VASP calculations with PBE give the mean nearest-neighbour distance and band gap listed here for 19 crystals that contain chlorine.

| crystal | mean nearest-neighbour distance (Å) | band gap (eV) |
|---|---|---|
| Cs3KCl4 (Pm-3m) | 3.47 | 4.67 |
| Cs7RbPb2Cl12 (R32) | 3.15 | 4.34 |
| NaTlCl2 (R-3m) | 2.98 | 3.24 |
| Na4BrCl3 (Pm-3m) | 2.89 | 4.73 |
| BaHfGeCl (R3m) | 2.88 | 0.00 |
| Cs3Sb2Cl9 (P-3m1) | 2.88 | 2.40 |
| Na2LiBr2Cl (P3m1) | 2.84 | 4.29 |
| Rb2LiBiCl6 (P4/mmm) | 2.82 | 1.54 |
| LiAgBrCl (P4/mmm) | 2.80 | 1.07 |
| K2NbBr3Cl3 (R3m) | 2.75 | 0.00 |
| In2Ag4BrCl5 (P3m1) | 2.72 | 1.49 |
| ZrPtSb2Cl2 (P2/m) | 2.60 | 0.00 |
| Li2CdCl4 (spinel) | 2.53 | 3.57 |
| Cs2WCl2F4 (P4/mmm) | 2.53 | 0.00 |
| Sb4P3Cl3 (Cm) | 2.46 | 0.00 |
| FeCl2 (rutile) | 2.44 | 0.00 |
| Na3VP2Cl2 (Fmm2) | 2.43 | 0.62 |
| Ag5PS4Cl2 (Amm2) | 2.35 | 1.33 |
| CuCl2 (P2_1/c) | 2.29 | 0.00 |

The mean nearest-neighbour distance and the band gap tend to rise together: a larger mean nearest-neighbour distance mostly comes with a larger band gap. BaHfGeCl does not fit this trend. Its mean nearest-neighbour distance is larger than that of Li2CdCl4 (2.88 Å against 2.53 Å), yet its band gap is smaller (0.00 eV against 3.57 eV). The tendency also fails for K2NbBr3Cl3 and Ag5PS4Cl2. With 2.75 Å against 2.35 Å, K2NbBr3Cl3 has the larger mean nearest-neighbour distance, while its band gap is smaller: 0.00 eV against 1.33 eV. Mean band gap: 3.22 eV for the 4 crystals that contain sodium, 1.36 eV for the rest.